Crystals of space group R-3m: density and density of states near the Fermi level

Below are density and density of states near the Fermi level of 12 crystals of space group R-3m. None of the values is measured. They were computed in SIESTA with PBE.

```
crystal     density (g/cm³)  DOS within 0.2 eV of the Fermi level (states/eV per atom)
ZrHgH6                  7.5                                                      0.216
NaAu4Bi2               12.8                                                      0.286
ZnAu4                  16.1                                                      0.291
ZrNbO4                  6.3                                                      0.963
InCd2Ag4Pd              9.6                                                      0.287
TiAl                    3.7                                                      1.119
Zr2Hf2C3N               9.6                                                      0.145
Cu5Ir                  10.6                                                      0.582
Mg3In2                  4.1                                                      0.466
Sc                      3.0                                                      1.948
Mg2ZnAg3                6.4                                                      0.359
ZrHf4C5                11.3                                                      0.142
```

The trend is negative. A higher density of states near the Fermi level usually comes with a lower density. Not every pair fits. For ZnAu4, the density of states near the Fermi level is 0.291 states/eV per atom, higher than the 0.145 states/eV per atom of Zr2Hf2C3N. Its density of 16.1 g/cm³ is higher than the 9.6 g/cm³ of Zr2Hf2C3N.

One more case is Cu5Ir against ZrHgH6. For density of states near the Fermi level, Cu5Ir has 0.582 states/eV per atom and ZrHgH6 has 0.216 states/eV per atom. For density, Cu5Ir has 10.6 g/cm³ and ZrHgH6 has 7.5 g/cm³. Cu5Ir thus combines the higher density of states near the Fermi level with the higher density. ZnAu4 and InCd2Ag4Pd match closely in density of states near the Fermi level (0.291 states/eV per atom, 0.287 states/eV per atom). They part clearly in density (16.1 g/cm³, 9.6 g/cm³).